Crystals that contain platinum: density of states near the Fermi level and maximum atomic spin moment

The table lists the density of states near the Fermi level and maximum atomic spin moment of 6 crystals that contain platinum, calculated with LDA in Quantum ESPRESSO. All structures were relaxed with r2SCAN before these calculations. Unlike the other columns, the mean atomic mass comes from the formula alone.

| crystal | DOS within 0.2 eV of the Fermi level (states/eV per atom) | max. spin moment of an atom (μB) | mean atomic mass (u) |
|---|---|---|---|
| Al3CoNiPt (Amm2) | 0.649 | 0.113 | 65.61 |
| CoPt2RuSi4 (Pm) | 0.295 | 0.002 | 82.81 |
| Ni3Pt (Cu3Au type) | 1.696 | 0.684 | 92.79 |
| FeNiPdPt (P2/m) | 1.022 | 3.048 | 104.01 |
| MnCoPt6 (P4/mmm) | 1.366 | 3.675 | 160.54 |
| CoNiPdPt (P2/m) | 1.385 | 2.001 | 104.78 |

The largest maximum atomic spin moment belongs to MnCoPt6 and the smallest maximum atomic spin moment to CoPt2RuSi4. As a tendency, a larger maximum atomic spin moment goes with a higher mean atomic mass. For Al3CoNiPt and CoPt2RuSi4 the order is different: Al3CoNiPt has the larger maximum atomic spin moment (0.113 μB versus 0.002 μB), while its mean atomic mass (65.61 u) is lower than that of CoPt2RuSi4 (82.81 u). Whether each of these crystals can actually be made is not settled by such calculations. Some are known only on paper.